### Mean nearest-neighbour distance and surface energy: films with (100) faces that contain phosphorus

We calculated the mean nearest-neighbour distance and surface energy of 19 films with (100) faces that contain phosphorus with PBEsol, using GPAW 26.7.0. The table collects the results.

| crystal | crystal structure | film | mean nearest-neighbour distance (Å) | surface energy (J/m²) |
|---|---|---|---|---|
| CsTlP2S6(100) | Imm2 | 10.6 Å | 2.2859 | 0.099 |
| BPS4(100) | I-4 | 5.3 Å | 1.9275 | 0.446 |
| In3SbAsP(100) | Imm2 | 4.4 Å | 2.5711 | 0.450 |
| NaZnP(100) | P4/nmm | 8.0 Å | 2.5601 | 0.597 |
| SrSnP(100) | P4/nmm | 6.5 Å | 2.6208 | 0.734 |
| Al2InAsP2(100) | Imm2 | 8.0 Å | 2.3907 | 0.795 |
| Al2AsP(100) | Pmn2_1 | 9.8 Å | 2.3676 | 0.804 |
| Al2InP3(100) | I-4m2 | 7.9 Å | 2.3769 | 0.876 |
| Al5As2P3(100) | Imm2 | 7.9 Å | 2.3612 | 0.905 |
| Al3As2P(100) | I-4m2 | 6.0 Å | 2.4031 | 0.919 |
| Al5AsP4(100) | Imm2 | 7.8 Å | 2.3485 | 0.945 |
| NbPSe(100) | Immm | 3.4 Å | 2.4109 | 1.045 |
| AlPO4(100) | I-4 | 10.1 Å | 1.5850 | 1.058 |
| CeIr2P2(100) | P4/nmm | 8.2 Å | 2.4577 | 1.518 |
| RuAsP(100) | Pmn2_1 | 5.8 Å | 2.2995 | 1.840 |
| Mo2AsP(100) | Pmn2_1 | 4.9 Å | 2.4176 | 1.992 |
| ZrCuSiP(100) | P4/nmm | 5.3 Å | 2.4341 | 2.103 |
| NbAsP(100) | C2/m | 15.8 Å | 2.4576 | 2.359 |
| Ta2AsP(100) | Imm2 | 6.7 Å | 2.4777 | 2.674 |

The surface energy and the mean nearest-neighbour distance vary here without any clear connection. The mean nearest-neighbour distance ranges from 1.5850 Å for AlPO4(100) up to 2.6208 Å for SrSnP(100).